Calculated mean nearest-neighbour distance and formation energy of crystals of four elements

The mean nearest-neighbour distance and formation energy shown below were computed for 7 crystals of four elements using PBEsol in VASP 6.6.1.

```
crystal       structure  mean nearest-neighbour distance (Å)  formation energy (eV/atom)
Ga6Sb3AsP2         Pmm2                                2.493                     −0.1899
Ca6SiGeO2         Fm-3m                                2.529                     −1.5939
ZrCo6NiGe5        P-6m2                                2.416                     −0.3003
Ca3ZrHfO7          I4mm                                2.129                     −3.2461
In10Sb3As6P          P1                                2.649                     −0.1458
Hf2Ti6CN3          C2/m                                2.101                     −1.2627
InAg5AuSn    I2_12_12_1                                2.924                     −0.0614
```

At one end of the range stands InAg5AuSn, with a mean nearest-neighbour distance of 2.924 Å, and at the other Hf2Ti6CN3, with 2.101 Å. A larger mean nearest-neighbour distance generally goes along with a higher formation energy in this set.

An example of an exception is provided by Ca6SiGeO2 and ZrCo6NiGe5. The mean nearest-neighbour distance is larger for Ca6SiGeO2 (2.529 Å) than for ZrCo6NiGe5 (2.416 Å), but the formation energy is lower for Ca6SiGeO2, at −1.5939 eV/atom against −0.3003 eV/atom. The crystals Ca3ZrHfO7 and Hf2Ti6CN3 have nearly the same mean nearest-neighbour distance, 2.129 Å and 2.101 Å, yet their formation energies differ clearly, at −3.2461 eV/atom and −1.2627 eV/atom.